Listed here are 18 crystals of space group P6_3/mmc together with their volume per atom and formation energy, which were obtained from MACE-MPA-0 calculations in MACE 0.3.16.

```
crystal     volume per atom (Å³)  formation energy (eV/atom)
NaBiO2                      19.4                       -1.29
YOs2                        18.2                       -0.30
TlSe                        35.1                       -0.20
GaInO3                      12.0                       -1.88
Li9Pb4                      20.5                       -0.28
AlW4C3                      11.7                        0.05
Mg2AlInO5                   11.7                       -2.61
CsNiCl3                     28.3                       -1.31
Pt2B                        13.2                       -0.20
BaMnS3                      22.1                       -1.21
PbSe                        37.0                       -0.48
ThRh2                       19.3                       -0.81
Li3Ag                       17.3                       -0.16
LiZn3                       14.5                       -0.17
Ba3NaRu2O9                  15.1                       -2.00
ZnAg3                       17.1                       -0.03
ThSi                        32.4                       -0.18
Ta4Al3C6                    11.2                       -0.41
```

Comparing the volume per atom with the formation energy across the table reveals no systematic trend. Among these crystals, PbSe has the largest volume per atom, 37.0 Å³, and Ta4Al3C6 the smallest volume per atom, 11.2 Å³. On average, crystals that contain aluminium (3 of them) show a volume per atom of 11.5 Å³, and the others one of 21.4 Å³.